Using the unnamed code with r2SCAN, we calculated the electron affinity, minimum direct gap and ionisation energy of 8 films that contain cadmium. The table summarizes the values.

\begin{tabular}{lrrrrr}
\hline
crystal & crystal structure & film & electron affinity (eV) & minimum direct gap (eV) & ionisation energy (eV) \\
\hline
SrZn2CdO4(110) & – & 9 Å, Sr at the surface & 2.15 & 1.160 & 2.5 \\
NaCdSb(010) & Pnma & 9.4 Å & 3.21 & 0.720 & 3.9 \\
Mg2Cd3Te3Se2(010) & Cm & 6.7 Å & 3.46 & 2.313 & 5.8 \\
Cd4HgTe4Se(100) & Imm2 & 6.8 Å & 3.84 & 1.653 & 5.5 \\
Zn2CdSe3(10-10) & P6\_3mc & 10.6 Å & 4.03 & 1.781 & 5.8 \\
MgZn2Cd3O6(10-10) & P31m & 5.1 Å & 4.27 & 1.731 & 6.0 \\
ZnCd2Hg2S5(010) & Cm & 8.1 Å & 4.42 & 1.658 & 6.1 \\
CdF2(111) & fluorite & 19.0 Å & 4.70 & 4.160 & 8.6 \\
\hline
\end{tabular}

The minimum direct gap and the ionisation energy mostly move in the same direction. A crystal with a larger minimum direct gap usually also has a higher ionisation energy. Comparing Mg2Cd3Te3Se2(010) with ZnCd2Hg2S5(010) shows an exception. The minimum direct gap of Mg2Cd3Te3Se2(010) is larger (2.313 eV against 1.658 eV), while its ionisation energy is lower (5.8 eV against 6.1 eV). The largest minimum direct gap in the table belongs to CdF2(111) (4.160 eV), and the smallest belongs to NaCdSb(010) (0.720 eV).